## Calculated density, mean nearest-neighbour distance and formation energy for crystals of space group P-4m2 that contain silver

The numbers in this table are calculated, not measured: density, mean nearest-neighbour distance and formation energy for 17 crystals of space group P-4m2 that contain silver, from PBEsol runs in VASP.

| crystal | density (g/cm³) | mean nearest-neighbour distance (Å) | formation energy (eV/atom) |
|---|---|---|---|
| Ni3Cu7Ag2 | 9.7 | 2.5252 | 0.09 |
| Ta2AgSb3 | 11.4 | 2.8264 | 0.00 |
| Mn2AgPdAs2 | 8.2 | 2.5596 | -0.01 |
| Cu7Ag2Au3 | 12.6 | 2.6392 | -0.01 |
| NiCuAg4Sn2 | 10.0 | 2.7394 | -0.03 |
| NiAg4AuSn2 | 11.1 | 2.8324 | -0.03 |
| Cu7Ag2Pt3 | 13.0 | 2.6042 | -0.06 |
| In3AgSe2N2 | 6.4 | 2.3412 | -0.11 |
| Na2AgBiSb2 | 5.9 | 3.0867 | -0.14 |
| CsIn2Ag2As3 | 6.4 | 2.7871 | -0.15 |
| CeIn3Ag2Rh | 8.7 | 2.7910 | -0.18 |
| In3AgSb2Se2 | 5.7 | 2.6983 | -0.19 |
| Ga3AgAs2Te2 | 5.7 | 2.5454 | -0.24 |
| Cs2AgBiSb2 | 6.0 | 3.2869 | -0.26 |
| NaAgHgTe2 | 6.6 | 2.8796 | -0.26 |
| In3AgP2Se2 | 5.3 | 2.5659 | -0.28 |
| NiAgO2 | 7.1 | 1.9608 | -0.50 |

On the whole, crystals with a higher formation energy also have a higher density, though not every pair follows this. Not every pair follows it. For Ni3Cu7Ag2 the formation energy is 0.09 eV/atom and for Cu7Ag2Pt3 it is -0.06 eV/atom, but the density of Ni3Cu7Ag2 (9.7 g/cm³) is lower than that of Cu7Ag2Pt3 (13.0 g/cm³). Of all crystals in the table, Ni3Cu7Ag2 has the highest formation energy (0.09 eV/atom) and NiAgO2 the lowest formation energy (-0.50 eV/atom).